# Crystals of two elements: volume per atom and elastic constant C12

Below are 15 crystals of two elements with their volume per atom and elastic constant C12. The values come from MACE-MPA-0 calculations run in MACE.

| crystal | structure | volume per atom (Å³) | C12 (GPa) |
|---|---|---|---|
| AlPt3 | Cu3Au type | 15.094 | 196.2 |
| GePb | zinc blende | 32.149 | 25.0 |
| AgSn | CsCl type | 22.946 | 51.3 |
| GeO | rock salt | 13.697 | 134.2 |
| Al2Ir | P-62m | 14.636 | 170.9 |
| YAg | CsCl type | 24.377 | 46.1 |
| LaAl6 | P4/nbm | 20.421 | 35.2 |
| MgSe | zinc blende | 27.088 | 42.1 |
| CuMo | R-3m | 14.122 | 211.7 |
| Fe2Pd | I4/mmm | 13.436 | 51.6 |
| Cd7Sb | P4/mmm | 23.588 | 36.4 |
| Si9Ge5 | R3m | 21.339 | 50.4 |
| AlPd3 | Cu3Au type | 15.046 | 127.5 |
| AlSb | wurtzite | 29.939 | 39.2 |
| HfMn | CsCl type | 15.959 | 72.5 |

Where the elastic constant C12 is higher, the volume per atom is mostly smaller. AlPt3 and Fe2Pd go against this. Although AlPt3 has the higher elastic constant C12 of the two (196.2 GPa and 51.6 GPa), its volume per atom of 15.094 Å³ is larger than the 13.436 Å³ of Fe2Pd. Likewise, YAg has a higher elastic constant C12 than LaAl6 (46.1 GPa against 35.2 GPa), while its volume per atom is larger (24.377 Å³ against 20.421 Å³).